# Values of work function and density of states near the Fermi level obtained for films with (110) faces

Using GPAW with PW91, the work function and density of states near the Fermi level were computed for 8 films with (110) faces. The table below summarises the results. These calculations were based on structures that had earlier been relaxed with LDA.

| crystal | crystal structure | film | work function (eV) | DOS within 0.2 eV of the Fermi level (states/eV per atom) |
|---|---|---|---|---|
| InCoCuAu(110) | F-43m | 4.3 Å | 4.457 | 1.1 |
| AlGaRu2(110) | – | 8 Å, Ga at the surface | 4.692 | 0.9 |
| AlRu(110) | – | 8 Å, Al at the surface | 4.718 | 0.9 |
| TiAlRu2(110) | – | 8 Å, Ti at the surface | 4.784 | 0.8 |
| ZrAlRu2(110) | – | 8 Å, Zr at the surface | 4.358 | 0.7 |
| InIrBi(110) | half-Heusler | 11.4 Å | 4.362 | 0.5 |
| WMoSi4(110) | P4/mmm | 9.0 Å | 4.292 | 0.4 |
| TaC(110) | zinc blende | 10.1 Å | 4.068 | 0.4 |

Of the crystals in the table, TiAlRu2(110) had the largest work function, at 4.784 eV, and TaC(110) the smallest, at 4.068 eV. The density of states near the Fermi level and the work function generally rose together: a higher density of states near the Fermi level mostly went with a larger work function. Compared with TiAlRu2(110), InCoCuAu(110) had a higher density of states near the Fermi level, 1.1 states/eV per atom against 0.8 states/eV per atom, and yet a smaller work function, 4.457 eV against 4.784 eV, contrary to the tendency. The 4 crystals that contain ruthenium had a mean work function of 4.638 eV, compared with 4.295 eV for the others.